I ran PBEsol calculations in SIESTA on 12 crystals that contain nickel to get their volume per atom, density of states near the Fermi level and density. The table gives the results. The mean atomic mass is determined by the formula and is not a computed result.

\begin{tabular}{lrrrr}
\hline
crystal & volume per atom (Å³) & mean atomic mass (u) & DOS within 0.2 eV of the Fermi level (states/eV per atom) & density (g/cm³) \\
\hline
Al4Co3Ni (R3) & 11.9 & 43 & 0.768 & 5.981 \\
TiNiSb (half-Heusler) & 17.0 & 76 & 1.216 & 7.421 \\
NiAuSn8 (C222) & 23.9 & 121 & 0.396 & 8.379 \\
ZrGaNi2 (Heusler) & 13.7 & 70 & 0.792 & 8.414 \\
ZrInNi2 (Heusler) & 15.1 & 81 & 0.804 & 8.864 \\
Mn2NiCu (R3m) & 10.6 & 58 & 1.240 & 9.080 \\
In2Ni2Bi (P3m1) & 19.1 & 111 & 0.508 & 9.692 \\
FeCoNiPd (Pmmm) & 11.8 & 70 & 0.755 & 9.870 \\
NiRu (P4/mmm) & 11.9 & 80 & 1.357 & 11.124 \\
NiBi (NiAs type) & 19.2 & 134 & 0.670 & 11.552 \\
Ni3Au (Cu3Au type) & 12.1 & 93 & 1.725 & 12.748 \\
FeNi2Pt (Pmmm) & 11.9 & 92 & 1.017 & 12.799 \\
\hline
\end{tabular}

Of all entries, NiAuSn8 comes out with the largest volume per atom (23.9 Å³), while Mn2NiCu has the smallest (10.6 Å³). As a rule, a higher mean atomic mass goes with a larger volume per atom in this table. Compare Ni3Au with TiNiSb: the first has the higher mean atomic mass (93 u against 76 u) and still the smaller volume per atom (12.1 Å³ against 17.0 Å³).